Calculated density of states near the Fermi level and work function of films that contain indium

Below are the density of states near the Fermi level and work function of 10 films that contain indium. All values come from r2SCAN calculations run in VASP. Relaxation of the structures had been done with PBEsol before this step.

```
crystal            crystal structure                     film  DOS within 0.2 eV of the Fermi level (states/eV per atom)  work function (eV)
Li3In2(10-11)                   R-3m                    7.8 Å                                                       0.39                3.25
BaIn4(100)                    I4/mmm                    4.9 Å                                                       0.73                3.79
In2Bi(11-20)                   P-6m2                   13.6 Å                                                       0.47                3.89
Hf2ZnIn4(100)                      –  10 Å, Zn at the surface                                                       0.73                3.95
In3Tl2Sn5Bi5(100)                  –   9 Å, Tl at the surface                                                       0.52                3.97
In3NiPd(11-20)                  P3m1                    6.7 Å                                                       0.46                4.40
InPd2Sb(100)                  Pmn2_1                    7.9 Å                                                       0.36                4.54
InAu3(100)                      Pmmn                    4.7 Å                                                       0.33                4.60
AgInTe2(11-20)                  R-3m                    8.4 Å                                                       0.24                4.80
In2BAsP2(100)                  I-4m2                    5.7 Å                                                       0.16                4.83
```

In general, the work function is smaller where the density of states near the Fermi level is higher, with some exceptions. For Hf2ZnIn4(100) and Li3In2(10-11), things go the other way: Hf2ZnIn4(100) leads in density of states near the Fermi level with 0.73 states/eV per atom against 0.39 states/eV per atom, but its work function is larger, at 3.95 eV compared with 3.25 eV.